**Table of volume per atom, product of resistivity and mean free path and Drude plasma energy for crystals that contain silicon**

Using VASP 6.6.1 with PBEsol, we calculated the volume per atom, product of resistivity and mean free path and Drude plasma energy for 9 crystals that contain silicon. The table shows what came out.

| crystal | volume per atom (Å³) | resistivity × mean free path (×10⁻¹⁶ Ω m²) | Drude plasma energy (eV) |
|---|---|---|---|
| V3MoSi2 (Fmm2) | 13.293 | 9.971 | 3.61 |
| TiTaSi4 (Amm2) | 14.261 | 13.807 | 4.14 |
| Li3Si (Cu3Au type) | 14.947 | 8.133 | 6.91 |
| ZrTiSi3Ge (C2) | 15.472 | 12.764 | 5.19 |
| ZrTiSi2Ge2 (F222) | 15.864 | 13.146 | 5.12 |
| TiNbSi (P3m1) | 16.750 | 10.330 | 4.54 |
| Ta2Si (CdI2 type) | 17.175 | 14.623 | 4.58 |
| Zr3MoSi2 (Fmm2) | 17.435 | 15.430 | 3.46 |
| YAl2Si2 (P-3m1) | 19.626 | 17.154 | 4.68 |

As a rule of thumb for this table, the volume per atom is larger in crystals whose product of resistivity and mean free path is larger. The tendency does not hold everywhere. Compare TiTaSi4 and TiNbSi: the product of resistivity and mean free path is 13.807 ×10⁻¹⁶ Ω m² for TiTaSi4 and 10.330 ×10⁻¹⁶ Ω m² for TiNbSi, while the volume per atom is 14.261 Å³ for TiTaSi4 and 16.750 Å³ for TiNbSi, so the volume per atom of TiTaSi4 is smaller.